The table lists band gap and net spin moment per atom for 7 crystals that contain lithium, calculated with SCAN in VASP 6.6.1. Relaxation of the structures was done earlier, with PBEsol. Mean atomic mass is not a calculated result. It follows from the formula.

```
crystal    structure  band gap (eV)  mean atomic mass (u)  net moment per atom (μB)
Sr3LiIrO6       R-3c           0.00                 50.73                      0.00
LiFeS2O8        C2/m           1.37                 21.24                      0.42
Li2CoGeO4       P2/m           1.40                 26.18                      0.38
LiCrO2          R-3m           2.30                 22.73                      0.75
LiMnPO4          R-3           2.84                 22.41                      0.71
LiMnPO4         Pnma           3.03                 22.41                      0.71
LiMnPO4          I-4           3.10                 22.41                      0.71
```

The net spin moment per atom of LiCrO2, 0.75 μB, is the largest in the table. That of Sr3LiIrO6, 0.00 μB, is the smallest. Crystals with a larger band gap mostly have a larger net spin moment per atom, with some exceptions. LiMnPO4 (Pnma) and LiCrO2 go against this: LiMnPO4 (Pnma) has the larger band gap (3.03 eV against 2.30 eV) but the smaller net spin moment per atom (0.71 μB against 0.75 μB). For the 3 crystals that contain phosphorus, mean net spin moment per atom is 0.71 μB. For all others it is 0.39 μB.